Data for crystals of space group C222: density, formation energy and mean nearest-neighbour distance

This table contains calculated density, formation energy and mean nearest-neighbour distance for 8 crystals of space group C222. Method: PBE. Code: VASP. Mean atomic masses are derived from the formulas, not from the calculations.

| crystal | density (g/cm³) | mean atomic mass (u) | formation energy (eV/atom) | mean nearest-neighbour distance (Å) |
|---|---|---|---|---|
| CuAg3Au8 | 13.350 | 163.58 | 0.10 | 2.73 |
| Ta2CrSi6 | 7.748 | 64.71 | -0.38 | 2.52 |
| Ti3TaSi8 | 5.324 | 45.77 | -0.54 | 2.54 |
| Hf2CoNi3Si4 | 8.609 | 70.43 | -0.75 | 2.38 |
| Zr2HfTiSe8 | 5.493 | 86.71 | -1.12 | 2.61 |
| Si2GeO6 | 2.785 | 24.98 | -2.35 | 1.64 |
| ZrTi2MoO8 | 4.453 | 34.24 | -2.78 | 2.00 |
| ZrHfTa2O8 | 7.635 | 63.30 | -2.96 | 2.05 |

The table shows a broad positive relation between mean nearest-neighbour distance and mean atomic mass: a larger mean nearest-neighbour distance usually accompanies a higher mean atomic mass. The trend does not hold for Ti3TaSi8 relative to Hf2CoNi3Si4: mean nearest-neighbour distance 2.54 Å against 2.38 Å, mean atomic mass 45.77 u against 70.43 u. The crystal with the larger mean nearest-neighbour distance thus has the lower mean atomic mass. Of the crystals listed, CuAg3Au8 has the largest mean nearest-neighbour distance (2.73 Å) and Si2GeO6 the smallest (1.64 Å).